The table below holds 6 crystals that contain gallium. Its columns give the minimum direct gaps. The values come from calculations with PBE0 in VASP. Structure relaxation was done separately, with PBEsol. The column for mean atomic mass comes from the chemical formula alone.

| crystal | minimum direct gap (eV) | mean atomic mass (u) |
|---|---|---|
| Ga3SbAs2 (I-4m2) | 1.5 | 80 |
| Ga4As3P (Pmm2) | 2.4 | 67 |
| GaInAsP (Cm) | 1.7 | 73 |
| Sc2AlGaO6 (R3) | 7.3 | 28 |
| AlGaIn2Sb4 (R3m) | 1.0 | 102 |
| Ga3InN4 (P-43m) | 2.9 | 48 |

The range of the minimum direct gap runs from 1.0 eV for AlGaIn2Sb4 to 7.3 eV for Sc2AlGaO6. Rank the crystals by minimum direct gap. The ranking by mean atomic mass comes out exactly reversed.